Band gap and lattice parameter a for a set of crystals of space group P4_12_12

For 7 crystals of space group P4_12_12, the band gap and lattice parameter a were calculated with r2SCAN, using the unnamed plane-wave code. The values are collected below.

```
crystal,band gap (eV),a (Å)
CO2,7.53,4.021
TeO2,3.43,4.845
GeO2,4.20,4.983
SiO2,6.34,4.984
LiAlO2,5.50,5.160
NaAlO2,4.42,5.310
LiScO2,4.87,5.592
```

Sorted by lattice parameter a, the crystals show no clear pattern in their band gaps. For CO2 4.021 Å, SiO2 4.984 Å, GeO2 4.983 Å, where one element moves down its group, the lattice parameter a does not follow a single direction.